### Debye temperature, Poisson's ratio, formation energy and bulk modulus for a set of crystals of space group Fm-3m

We calculated the Debye temperature, Poisson's ratio, formation energy and bulk modulus of 13 crystals of space group Fm-3m with PBEsol. The calculations used Quantum ESPRESSO. The table gives the results.

```
crystal    elastic Debye temperature (K)  Poisson's ratio  formation energy (eV/atom)  bulk modulus (GPa)
NbVIr6                               475            0.229                      −0.535              348.69
CrW3                                 395            0.299                       0.059              310.07
TiTaRh6                              492            0.257                      −0.642              278.19
BaSrNb2O6                            534            0.291                      −2.956              188.76
CaGe2PbO6                            596            0.236                      −1.861              186.14
KW3                                  262            0.350                       1.745              175.27
Ca2MgSO6                             782            0.238                      −2.308              159.66
CsRbSb2O6                            520            0.190                      −1.389              124.19
Ba2MgTeO6                            486            0.234                      −2.325              122.81
Ba2MgWS6                             268            0.333                      −1.295               67.89
Ca3Ga                                236            0.286                      −0.127               25.87
Na2PtH6                              294            0.228                      −0.412               24.95
Cs2PtH6                              139            0.323                      −0.456               13.89
```

Ca2MgSO6 has the highest Debye temperature, 782 K. Cs2PtH6 has the lowest Debye temperature, 139 K. In most cases, a higher Debye temperature goes with a lower formation energy. CrW3 and Cs2PtH6 go against this trend. The Debye temperature of CrW3 is higher (395 K against 139 K). Yet its formation energy is higher: 0.059 eV/atom against −0.456 eV/atom. The mean Debye temperature is 584 K among the 5 crystals that contain oxygen and 320 K among the remaining ones.